Crystals of the CsCl type: lattice parameter a and elastic constant C12

We run MACE 0.3.16 with MACE-MPA-0 on 12 crystals of the CsCl type and report their calculated lattice parameter a and elastic constant C12 in the table.

| crystal | a (Å) | C12 (GPa) |
|---|---|---|
| ZrRu | 3.28 | 118.94 |
| LuAu | 3.53 | 66.41 |
| CoGe | 2.88 | 166.73 |
| LiPd | 3.00 | 50.02 |
| LiPt | 2.95 | 86.07 |
| MnCo | 2.87 | 133.45 |
| AlCo | 2.85 | 130.82 |
| NiGe | 2.97 | 109.44 |
| YZn | 3.58 | 43.72 |
| MgRh | 3.13 | 78.62 |
| LiIn | 3.39 | 21.71 |
| InNi | 3.15 | 105.84 |

Where the elastic constant C12 is higher, the lattice parameter a is usually smaller. An exception is ZrRu, whose elastic constant C12 of 118.94 GPa is higher than that of LiPd (50.02 GPa), while its lattice parameter a, 3.28 Å, is larger than that of LiPd, 3.00 Å. Averaged over the 3 crystals that contain cobalt, the elastic constant C12 comes to 143.67 GPa, against 75.64 GPa for the rest. The table places CoGe at the top in elastic constant C12, with 166.73 GPa, and LiIn at the bottom, with 21.71 GPa.